Calculated ionisation energy and band gap of films with (11-20) faces that contain bromine

Listed here are the ionisation energy and band gap of 8 films with (11-20) faces that contain bromine. Each value was computed with PBE in VASP 6.6.1. The crystal structures used here were relaxed beforehand with PBEsol.

\begin{tabular}{lrrrr}
\hline
crystal & crystal structure & film & ionisation energy (eV) & band gap (eV) \\
\hline
AgBr(11-20) & wurtzite & 8.7 Å & 6.04 & 1.71 \\
NaAgBrCl(11-20) & R3m & 8.1 Å & 5.56 & 2.40 \\
Cs2NaBr3(11-20) & P-3m1 & 9.5 Å & 5.51 & 3.88 \\
Tl2BrCl(11-20) & R-3m & 9.1 Å & 5.46 & 2.94 \\
Hg2PBr(11-20) & R3m & 8.6 Å & 5.27 & 1.21 \\
Cs2BrCl(11-20) & R-3m & 7.5 Å & 5.21 & 3.73 \\
LiCuBrCl(11-20) & P3m1 & 9.7 Å & 5.14 & 2.18 \\
CaCdAsBr(11-20) & P-6m2 & 9.6 Å & 4.49 & 1.50 \\
\hline
\end{tabular}

In this table, the band gap does not clearly track the ionisation energy. At 6.04 eV, the ionisation energy of AgBr(11-20) is the highest here. The ionisation energy of CaCdAsBr(11-20), 4.49 eV, is the lowest.